For 6 crystals of the Cu3Au type that contain ruthenium, we calculated the formation energy, bulk modulus and mean nearest-neighbour distance with PBEsol, using Quantum ESPRESSO 7.5. The results are collected in the table that follows.

\begin{tabular}{lrrr}
\hline
crystal & formation energy (eV/atom) & bulk modulus (GPa) & mean nearest-neighbour distance (Å) \\
\hline
NbRu3 & -0.126 & 296.3 & 2.722 \\
TaRu3 & -0.177 & 306.1 & 2.724 \\
Rh3Ru & 0.036 & 309.8 & 2.671 \\
PdRu3 & 0.240 & 309.2 & 2.680 \\
Pd3Ru & 0.209 & 238.1 & 2.723 \\
RhRu3 & 0.079 & 333.4 & 2.665 \\
\hline
\end{tabular}

The mean nearest-neighbour distance and the bulk modulus are broadly linked in an inverse way, in that crystals with a larger mean nearest-neighbour distance mostly show a lower bulk modulus. One exception is TaRu3. Its mean nearest-neighbour distance of 2.724 Å is larger than the 2.722 Å of NbRu3, but its bulk modulus, at 306.1 GPa, is higher than that of NbRu3, at 296.3 GPa. TaRu3 and Pd3Ru are a near match in mean nearest-neighbour distance (2.724 Å and 2.723 Å) but not in bulk modulus, which is 306.1 GPa for TaRu3 and 238.1 GPa for Pd3Ru.